## The net spin moment per atom, band gap, surface energy and density of states near the Fermi level of films with (11-20) faces from calculations

For 7 films with (11-20) faces, we compute the net spin moment per atom, band gap, surface energy and density of states near the Fermi level with PBEsol, using VASP, and collect the results in the table below.

\begin{tabular}{lrrrrrr}
\hline
crystal & crystal structure & film & net moment per atom (μB) & band gap (eV) & surface energy (J/m²) & DOS within 0.2 eV of the Fermi level (states/eV per atom) \\
\hline
FeCo(11-20) & WC type & 7.3 Å & 2.237 & 0.000 & 2.625 & 1.0 \\
MnBi(11-20) & NiAs type & 6.3 Å & 1.797 & 0.000 & 0.955 & 0.5 \\
FePt(11-20) & R-3m & 6.7 Å & 1.687 & 0.000 & 2.309 & 1.0 \\
Co2Ni2Pt(11-20) & R3m & 6.4 Å & 1.075 & 0.000 & 2.408 & 1.4 \\
CrPtTe2(11-20) & P-3m1 & 6.2 Å & 0.813 & 0.000 & 0.566 & 0.7 \\
CrCuSe2(11-20) & R3m & 7.4 Å & 0.750 & 0.000 & 0.571 & 0.2 \\
Al2Co(11-20) & CdI2 type & 5.5 Å & 0.259 & 0.000 & 1.791 & 0.9 \\
\hline
\end{tabular}

Of all the crystals here, FeCo(11-20) shows the highest surface energy, at 2.625 J/m², while CrPtTe2(11-20) shows the lowest surface energy, at 0.566 J/m². Crystals with a higher surface energy tend to have a higher density of states near the Fermi level as well. Compared with Co2Ni2Pt(11-20), FeCo(11-20) goes against the trend. It has a higher surface energy, 2.625 J/m² instead of 2.408 J/m², and still its density of states near the Fermi level of 1.0 states/eV per atom is lower than the 1.4 states/eV per atom of Co2Ni2Pt(11-20). For the surface energy, we find a mean of 2.275 J/m² among the 3 crystals that contain cobalt and a mean of 1.100 J/m² among the others.